The table below lists 8 bismuth-doped crystals. For each crystal it gives the substitution energy and change in volume per atom. All values were calculated with PET-OMat-S in UPET.

```
crystal     crystal structure                                                              defect  substitution energy (eV)  change in volume (%)
ZrTi2Pb3O9               P4mm                                          Bi-doped, cell of 30 atoms                       1.0                 -3.21
Ga2TeSe2               I4_1md                                          Bi-doped, cell of 30 atoms                       1.2                  0.15
Cu2Sb                  P4/nmm                                          Bi-doped, cell of 24 atoms                       0.4                  1.09
GeS                       R3m  Bi-doped, −3% biaxial strain in the (0001) plane, cell of 32 atoms                       0.5                  1.72
Si2Ge                    P3m1                                          Bi-doped, cell of 36 atoms                       1.6                  2.07
Si3GeC2                Cmc2_1                                          Bi-doped, cell of 24 atoms                       2.5                  2.65
La2TiPbO6                 R-3                                          Bi-doped, cell of 40 atoms                       7.1                  4.51
Si3N4                   I-43d                                          Bi-doped, cell of 28 atoms                       6.7                  6.18
```

The substitution energy is highest for Bi-doped La2TiPbO6. Its value is 7.1 eV. The substitution energy is lowest for Bi-doped Cu2Sb. Its value is 0.4 eV. The substitution energy and the change in volume per atom tend to move together. Where the substitution energy is higher, the change in volume per atom is usually larger too. A few crystals may not follow this. The trend has exceptions, and Bi-doped ZrTi2Pb3O9 and Bi-doped Cu2Sb are one example. Bi-doped ZrTi2Pb3O9 has a higher substitution energy than Bi-doped Cu2Sb (1.0 eV versus 0.4 eV). Still, the change in volume per atom of Bi-doped ZrTi2Pb3O9 is smaller (-3.21 % versus 1.09 %). Each defect is neutral. Any atom that is added or removed is exchanged with its pure element.